# Crystals that contain tellurium: band gaps

VASP calculations with LAK give the band gaps of the 15 crystals that contain tellurium listed here. Geometries come from an earlier relaxation with rVV10. Mean atomic masses are taken from the formulas rather than computed.

| crystal | structure | mean atomic mass (u) | band gap (eV) |
|---|---|---|---|
| Si4Sn4Te9S3 | P1 | 92 | 1.26 |
| WTe2 | R3m | 146 | 1.08 |
| WMoTe2S2 | P3m1 | 100 | 0.66 |
| WMoTe2Se2 | P-6m2 | 115 | 0.63 |
| Ge4Sn4Te9S3 | P1 | 100 | 0.62 |
| WMoTe3S | P3m1 | 116 | 0.51 |
| WMoTeS3 | P3m1 | 84 | 0.49 |
| ScGe2SbTe5 | P3m1 | 106 | 0.31 |
| SnSb2Te4 | R-3m | 125 | 0.29 |
| Ta3WTe4Se4 | P3m1 | 129 | 0.00 |
| ReMoTe2S2 | P3m1 | 100 | 0.00 |
| Zr3Te2Se4 | P3m1 | 94 | 0.00 |
| TaMoTe2S2 | P3m1 | 99 | 0.00 |
| GaGe2SbTe5 | P3m1 | 108 | 0.00 |
| Pb2TeO | P-4m2 | 139 | 0.00 |

Sorting by mean atomic mass reveals no consistent pattern in the band gap. WMoTe2S2 and TaMoTe2S2 match closely in mean atomic mass, at 100 u and 99 u, yet their band gaps are 0.66 eV and 0.00 eV. Crystals that contain tin (3 in total) average 0.72 eV in band gap, the others 0.31 eV.